Single layers and their net spin moment per atom and band gap

The table below lists net spin moment per atom and band gap for 6 single layers, all calculated with MS2 in GPAW. The crystal structures had been relaxed with PBEsol before these calculations.

```
crystal    net moment per atom (μB)  band gap (eV)
VAsBr                         0.332            0.4
CrSiTe3                       0.600            0.6
VCrBr5Cl                      0.625            1.4
VMn2SbTe5                     1.302            0.0
VMn2SbS5                      1.309            0.0
VMn2SbSe5                     1.321            0.0
```

In this set the net spin moment per atom is largest for VMn2SbSe5 (1.321 μB) and smallest for VAsBr (0.332 μB). The band gap and the net spin moment per atom mostly move in opposite directions in this table. Compared with VAsBr, VCrBr5Cl has a larger band gap, 1.4 eV against 0.4 eV. Even so, its net spin moment per atom of 0.625 μB is larger than that of VAsBr, 0.332 μB. Averaged over the 3 crystals that contain antimony, the net spin moment per atom is 1.311 μB, against 0.519 μB for the rest.